Calculated values of the volume per atom, minimum direct gap and density are reported for 20 crystals of three elements. All calculations were performed with CP2K at the LDA level.

```
crystal      structure  volume per atom (Å³)  minimum direct gap (eV)  density (g/cm³)
ZrTiO4            P2/c                  12.4                      2.8            4.517
SnBi4Te7         P-3m1                  32.6                      0.2            7.834
MgZnO2           P-6m2                  11.0                      1.9            4.594
Sn3Se4S2          P3m1                  23.6                      0.8            5.761
B2SbN3        P6_3/mcm                  10.6                      0.2            4.862
ScTlS2        P6_3/mmc                  21.5                      1.5            6.052
Ga3InN4             Pm                  12.2                      1.0            6.482
InB7N8            Cmm2                   9.6                      2.6            3.285
Zn8SeS7           P3m1                  19.1                      1.5            4.495
AlB5N6           P-6m2                   9.6                      3.6            2.375
VFeSb     half-Heusler                  15.3                      0.9            8.257
K3VO4            I-42m                  18.8                      3.7            2.569
Ca2BrN            R-3m                  19.3                      2.4            3.746
GaInO3             R-3                  11.0                      1.9            7.016
CuBS2            I-42d                  13.5                      1.7            4.256
VInO4             Cmmm                  11.0                      0.6            5.781
YAlN2             C2/m                  11.3                      1.4            5.269
Si4SnC5           P3m1                  11.1                      2.4            4.369
Si4Ge5Sn         I-4m2                  21.8                      0.2            4.530
InSb3S6            R3m                  22.4                      0.3            4.992
```

Crystals with a higher density tend to show a smaller minimum direct gap. One counterexample is found in GaInO3, whose density is higher than that of Si4Ge5Sn (7.016 g/cm³ against 4.530 g/cm³) while its minimum direct gap is larger (1.9 eV against 0.2 eV). Similar densities are obtained for ZrTiO4 and Si4Ge5Sn (4.517 g/cm³ against 4.530 g/cm³), whereas their minimum direct gaps are clearly distinct (2.8 eV against 0.2 eV).